## Crystals that contain iridium: density of states near the Fermi level, density and volume per atom

For 10 crystals that contain iridium, we calculated the density of states near the Fermi level, density and volume per atom with PBE, using SIESTA. The results are collected in the table that follows. It is known that PBE gives slightly too large volumes, and hence slightly too low densities.

| crystal | structure | DOS within 0.2 eV of the Fermi level (states/eV per atom) | density (g/cm³) | volume per atom (Å³) |
|---|---|---|---|---|
| Al2Cd4AuIr | R3m | 0.37 | 9.104 | 20.36 |
| Al4Ir3 | C2/m | 0.44 | 9.319 | 17.43 |
| ScIr3 | Cu3Au type | 1.06 | 16.844 | 15.32 |
| IrMo | P-3m1 | 0.98 | 15.659 | 15.28 |
| IrMo | R-3m | 0.82 | 15.913 | 15.04 |
| IrRu | P4/mmm | 0.95 | 17.256 | 14.11 |
| IrRu2 | CdI2 type | 0.98 | 15.519 | 14.07 |
| Mn3AuIrMo3 | Pm | 1.12 | 12.429 | 14.06 |
| FeIr3 | Cu3Au type | 1.12 | 18.712 | 14.03 |
| FeNiPtIr | P2/m | 1.01 | 15.364 | 13.56 |

The volume per atom ranges from 13.56 Å³ for FeNiPtIr up to 20.36 Å³ for Al2Cd4AuIr. On the whole, the volume per atom and the density of states near the Fermi level move in opposite directions: where the volume per atom is larger, the density of states near the Fermi level is usually lower. The tendency does not hold everywhere. Compared with IrRu, ScIr3 has a larger volume per atom (15.32 Å³ against 14.11 Å³) but a higher density of states near the Fermi level (1.06 states/eV per atom against 0.95 states/eV per atom). A further exception appears with Mn3AuIrMo3 and FeNiPtIr. The volume per atom of Mn3AuIrMo3 is larger, at 14.06 Å³ compared with 13.56 Å³ for FeNiPtIr, but its density of states near the Fermi level, 1.12 states/eV per atom, is higher than that of FeNiPtIr, which is 1.01 states/eV per atom.